**Calculated elastic constant C33, maximum zone-centre phonon frequency without LO shift and minimum optical phonon frequency for crystals that contain tungsten**

Listed below are the elastic constant C33, maximum zone-centre phonon frequency without LO shift and minimum optical phonon frequency of 13 crystals that contain tungsten. All values were calculated with PET-MAD-S 1.6 using UPET.

\begin{tabular}{lrrr}
\hline
crystal & C33 (GPa) & max. phonon at Γ, no LO shift (cm⁻¹) & min. optical phonon at Γ (cm⁻¹) \\
\hline
WSe3 (P4/nmm) & 12.8 & 335.49 & -41.3 \\
WSiGe (I4mm) & 412.8 & 361.25 & 188.3 \\
Ti2TaAl10W3 (P4mm) & 245.3 & 374.70 & 61.6 \\
WS3 (P4/nmm) & 29.7 & 539.07 & -106.6 \\
VWN (P4/nmm) & 451.7 & 554.17 & 76.9 \\
TiNb3WC5 (R3m) & 412.6 & 627.27 & 73.2 \\
TaWO4 (I-4m2) & 274.5 & 629.58 & 76.2 \\
TiAlWC (P-6m2) & 332.2 & 643.01 & 65.8 \\
TaWC (P3m1) & 493.2 & 643.35 & 104.2 \\
Ta2NbW2C5 (R-3m) & 416.2 & 656.74 & 59.9 \\
Nb2WCN2 (P3m1) & 684.8 & 687.30 & 140.7 \\
Ta2WN3 (P-62m) & 720.6 & 758.37 & 145.4 \\
Li2WPbO6 (P4/m) & 399.6 & 883.19 & -285.3 \\
\hline
\end{tabular}

A tendency is seen for the elastic constant C33 to be higher in crystals whose minimum optical phonon frequency is higher. An exception is TaWO4: its minimum optical phonon frequency is higher than that of Ta2NbW2C5 (76.2 cm⁻¹ against 59.9 cm⁻¹), yet its elastic constant C33 is lower (274.5 GPa against 416.2 GPa). A negative value in the table denotes an imaginary phonon frequency. Such a frequency indicates that the structure is not stable in this form. The calculations do not indicate whether each crystal can be made, and some of those listed exist only on paper.